Computed values of mean nearest-neighbour distance and density for crystals that contain silicon

This table gives calculated values of the mean nearest-neighbour distance and density for 10 crystals that contain silicon, with every calculation done in the unnamed code at the PBEsol level.

| crystal | structure | mean nearest-neighbour distance (Å) | density (g/cm³) |
|---|---|---|---|
| TaSi5Ge2C4 | P3m1 | 1.982 | 5.3 |
| Ni2RuSi3 | P-4m2 | 2.321 | 6.3 |
| Si12Ge3Sn | Cm | 2.372 | 3.3 |
| GaFe2Si | P-6m2 | 2.381 | 6.5 |
| Si3Sn | C2/m | 2.404 | 3.7 |
| SiGe4 | R-3m | 2.420 | 4.8 |
| HfPdSi2 | Pmc2_1 | 2.502 | 8.9 |
| W3Si | P4_2/nbc | 2.512 | 16.2 |
| NbRuSi | half-Heusler | 2.535 | 7.3 |
| CaMgSi2Ge2 | R3m | 2.601 | 3.5 |

At 2.601 Å, the mean nearest-neighbour distance of CaMgSi2Ge2 is the largest in the table, whereas TaSi5Ge2C4 has the smallest mean nearest-neighbour distance, with 1.982 Å. Comparing the density with the mean nearest-neighbour distance, no clear relation between the two can be seen for these crystals.